We report the Poisson's ratio and mean nearest-neighbour distance of 10 crystals that contain barium. The values were obtained from MACE-MPA-0 calculations in MACE.

\begin{tabular}{lrrr}
\hline
crystal & structure & Poisson's ratio & mean nearest-neighbour distance (Å) \\
\hline
BaCaNb2O6 & P4/mmm & 0.33 & 2.199 \\
BaCaC2O6 & R-3m & 0.34 & 1.574 \\
BaCaLi2H6 & Fm-3m & 0.14 & 2.088 \\
BaSrGe2O6 & P4/mmm & 0.22 & 2.104 \\
Ba2ZrRuO6 & C2/m & 0.30 & 2.205 \\
BaCaHf2O6 & Pmm2 & 0.28 & 2.169 \\
Ba2YTaO6 & P4/mmm & 0.27 & 2.242 \\
Ba3LaTaAl3O12 & Amm2 & 0.27 & 2.112 \\
Ba4Se3S & Pm-3m & 0.26 & 3.311 \\
Ba2WTeO8 & I-4 & 0.32 & 1.993 \\
\hline
\end{tabular}

No consistent trend connects the Poisson's ratio with the mean nearest-neighbour distance in this table. Of all crystals listed, Ba4Se3S has the largest mean nearest-neighbour distance (3.311 Å), while BaCaC2O6 has the smallest mean nearest-neighbour distance (1.574 Å).

Calculations such as these cannot show whether every crystal in the set can be made. Some are known only on paper.